# Results: substitution energy, change in volume per atom and distance to the site's neighbours of point defects in crystals that contain sulfur

Below are the substitution energy, change in volume per atom and distance to the site's neighbours of 10 point defects in crystals that contain sulfur. Every value was computed with rev-vdW-DF2 using VASP.

<table>
<tr><th>crystal</th><th>crystal structure</th><th>defect</th><th>substitution energy (eV)</th><th>change in volume (%)</th><th>mean distance to neighbours (Å)</th></tr>
<tr><td>W2Mo2Te3S5</td><td>P3m1</td><td>As-doped, cell of 36 atoms</td><td>0.40</td><td>-0.880</td><td>2.59</td></tr>
<tr><td>NbSeS</td><td>P-3m1</td><td>W-doped, cell of 24 atoms</td><td>0.94</td><td>-0.537</td><td>2.50</td></tr>
<tr><td>W4TeSe6S</td><td>P3m1</td><td>Br-doped, cell of 48 atoms</td><td>0.01</td><td>-0.452</td><td>2.65</td></tr>
<tr><td>NbWTeS3</td><td>P3m1</td><td>I-doped, +0.8% biaxial strain in the (0001) plane, cell of 24 atoms</td><td>0.12</td><td>-0.407</td><td>2.75</td></tr>
<tr><td>ZrHf3Se5S3</td><td>Cm</td><td>Br-doped, cell of 24 atoms</td><td>-0.37</td><td>-0.230</td><td>2.78</td></tr>
<tr><td>WS2</td><td>P6_3/mmc</td><td>Ir-doped, cell of 24 atoms</td><td>3.91</td><td>0.624</td><td>2.46</td></tr>
<tr><td>WTeS</td><td>P-6m2</td><td>Cl-doped, cell of 24 atoms</td><td>1.38</td><td>1.046</td><td>2.56</td></tr>
<tr><td>Pd2Se3S</td><td>P2_1</td><td>Te-doped, cell of 24 atoms</td><td>0.26</td><td>1.816</td><td>2.60</td></tr>
<tr><td>TaWTeS3</td><td>P3m1</td><td>Al-doped, cell of 24 atoms</td><td>1.42</td><td>2.126</td><td>2.63</td></tr>
<tr><td>Hf2TeSeS2</td><td>Pm</td><td>Y-doped, cell of 24 atoms</td><td>-0.44</td><td>2.196</td><td>2.84</td></tr>
</table>

On the whole, crystals with a larger distance to the site's neighbours have a lower substitution energy, though the trend is not strict. This does not hold for Al-doped TaWTeS3 and As-doped W2Mo2Te3S5. The distance to the site's neighbours of Al-doped TaWTeS3 is larger (2.63 Å against 2.59 Å), but its substitution energy of 1.42 eV is higher than the 0.40 eV of As-doped W2Mo2Te3S5. Averaged over the 5 entries that contain selenium, the substitution energy comes to 0.08 eV, against 1.45 eV for the remaining crystals. These are neutral defects. Their energies assume that atoms are exchanged with the pure elements.